Below, 9 crystals of space group P2/m are listed together with their bulk modulus and band gap, which were obtained from PBEsol calculations in VASP 6.6.1.

| crystal | bulk modulus (GPa) | band gap (eV) |
|---|---|---|
| TiMo3 | 236.0 | 0.000 |
| Nb3W | 214.7 | 0.000 |
| CoNiSe4 | 119.0 | 0.000 |
| Y3Sc2AlN6 | 185.6 | 0.146 |
| GaInAg2O4 | 137.6 | 0.338 |
| Mg4GaCuO6 | 145.8 | 0.492 |
| NaLaMg4Sb4 | 40.8 | 0.493 |
| NaLaMg4As4 | 51.6 | 0.834 |
| NaLaMg4P4 | 58.2 | 0.919 |

The highest bulk modulus in the table is found for TiMo3 (236.0 GPa), the lowest for NaLaMg4Sb4 (40.8 GPa). A tendency is seen for the band gap to fall as the bulk modulus rises: a higher bulk modulus mostly goes with a smaller band gap. One exception is given by Y3Sc2AlN6, whose bulk modulus (185.6 GPa) is higher than that of CoNiSe4 (119.0 GPa) while its band gap (0.146 eV) is larger than that of CoNiSe4 (0.000 eV). Among the crystals, 3 contain sodium. Their mean bulk modulus is 50.2 GPa, against 173.1 GPa for the remainder.